### Results on maximum zone-centre phonon frequency without LO shift, density of states near the Fermi level and mean nearest-neighbour distance for crystals of three elements

Listed below are the maximum zone-centre phonon frequency without LO shift, density of states near the Fermi level and mean nearest-neighbour distance of 11 crystals of three elements. All values are calculated, with PBE as the method and VASP 6.6.1 as the program.

```json
[
  {"crystal": "TiFeSb (half-Heusler)", "max. phonon at Γ, no LO shift (cm⁻¹)": 245.09, "DOS within 0.2 eV of the Fermi level (states/eV per atom)": 0.957, "mean nearest-neighbour distance (Å)": 2.580},
  {"crystal": "ScHgGe (half-Heusler)", "max. phonon at Γ, no LO shift (cm⁻¹)": 180.47, "DOS within 0.2 eV of the Fermi level (states/eV per atom)": 0.724, "mean nearest-neighbour distance (Å)": 2.832},
  {"crystal": "AlNiCu (half-Heusler)", "max. phonon at Γ, no LO shift (cm⁻¹)": 287.17, "DOS within 0.2 eV of the Fermi level (states/eV per atom)": 0.503, "mean nearest-neighbour distance (Å)": 2.416},
  {"crystal": "Sc3CdC (Pm-3m)", "max. phonon at Γ, no LO shift (cm⁻¹)": 373.49, "DOS within 0.2 eV of the Fermi level (states/eV per atom)": 1.296, "mean nearest-neighbour distance (Å)": 2.474},
  {"crystal": "GaCd3N (Pm-3m)", "max. phonon at Γ, no LO shift (cm⁻¹)": 331.96, "DOS within 0.2 eV of the Fermi level (states/eV per atom)": 0.616, "mean nearest-neighbour distance (Å)": 2.519},
  {"crystal": "ZnPt6Sn (P4/mmm)", "max. phonon at Γ, no LO shift (cm⁻¹)": 179.41, "DOS within 0.2 eV of the Fermi level (states/eV per atom)": 0.727, "mean nearest-neighbour distance (Å)": 2.793},
  {"crystal": "Al3Ni2Rh (P-3m1)", "max. phonon at Γ, no LO shift (cm⁻¹)": 338.22, "DOS within 0.2 eV of the Fermi level (states/eV per atom)": 0.564, "mean nearest-neighbour distance (Å)": 2.530},
  {"crystal": "ScH2Cl (P6/mmm)", "max. phonon at Γ, no LO shift (cm⁻¹)": 1308.55, "DOS within 0.2 eV of the Fermi level (states/eV per atom)": 0.081, "mean nearest-neighbour distance (Å)": 2.164},
  {"crystal": "Na2InTl (F-43m)", "max. phonon at Γ, no LO shift (cm⁻¹)": 148.74, "DOS within 0.2 eV of the Fermi level (states/eV per atom)": 0.324, "mean nearest-neighbour distance (Å)": 3.278},
  {"crystal": "Cu2SeO (P-4m2)", "max. phonon at Γ, no LO shift (cm⁻¹)": 428.98, "DOS within 0.2 eV of the Fermi level (states/eV per atom)": 0.442, "mean nearest-neighbour distance (Å)": 2.104},
  {"crystal": "ZrWN (P3m1)", "max. phonon at Γ, no LO shift (cm⁻¹)": 538.20, "DOS within 0.2 eV of the Fermi level (states/eV per atom)": 0.327, "mean nearest-neighbour distance (Å)": 2.177}
]
```

In general, the higher the maximum zone-centre phonon frequency without LO shift, the smaller the mean nearest-neighbour distance, with some exceptions. This does not hold for Al3Ni2Rh and AlNiCu. The maximum zone-centre phonon frequency without LO shift is 338.22 cm⁻¹ for Al3Ni2Rh and 287.17 cm⁻¹ for AlNiCu, while the mean nearest-neighbour distance is 2.530 Å and 2.416 Å, so the mean nearest-neighbour distance of Al3Ni2Rh is larger. Averaged over the 3 crystals that contain scandium, the maximum zone-centre phonon frequency without LO shift is 620.84 cm⁻¹. For the remaining crystals the mean is 312.22 cm⁻¹.